# Table of minimum direct gap and mean nearest-neighbour distance for crystals that contain silicon

Calculated with PBE in GPAW 26.7.0: minimum direct gap and mean nearest-neighbour distance for 12 crystals that contain silicon. The mean atomic mass column comes from the formula, not from the calculations.

| crystal | minimum direct gap (eV) | mean nearest-neighbour distance (Å) | mean atomic mass (u) |
|---|---|---|---|
| SiO2 (I4/mmm) | 5.302 | 1.625 | 20.0 |
| ZrSi3O8 (Fmm2) | 4.861 | 1.658 | 25.3 |
| HfSiO4 (C2) | 4.537 | 1.716 | 45.1 |
| ZrSiO4 (P-6m2) | 4.850 | 1.716 | 30.6 |
| SiSnN2O (Cc) | 2.317 | 1.753 | 38.2 |
| SiGe2SnO8 (P-1) | 1.454 | 1.865 | 35.0 |
| Si4GeC5 (R3m) | 3.091 | 1.907 | 24.5 |
| HfSi4C5 (R3m) | 1.510 | 1.913 | 35.1 |
| GeSiC2 (P6_3mc) | 3.590 | 1.919 | 31.2 |
| SiGe2 (I-4m2) | 0.549 | 2.444 | 57.8 |
| Si2Sn (Imm2) | 0.677 | 2.455 | 58.3 |
| BaSi2 (Pnma) | 0.889 | 2.749 | 64.5 |

The largest minimum direct gap belongs to SiO2 (5.302 eV), the smallest minimum direct gap to SiGe2 (0.549 eV). A larger mean nearest-neighbour distance generally goes with a smaller minimum direct gap here, though not in every case. Compare GeSiC2 and SiGe2SnO8. GeSiC2 has a larger mean nearest-neighbour distance (1.919 Å vs 1.865 Å), but its minimum direct gap is larger: 3.590 eV vs 1.454 eV. BaSi2 and SiGe2 give another counterexample. The mean nearest-neighbour distance of BaSi2, 2.749 Å, is larger than the 2.444 Å of SiGe2, while the minimum direct gap of BaSi2, 0.889 eV, is larger than the 0.549 eV of SiGe2. With mean nearest-neighbour distance at 1.913 Å for HfSi4C5 and 1.919 Å for GeSiC2, minimum direct gap still separates them: 1.510 eV and 3.590 eV.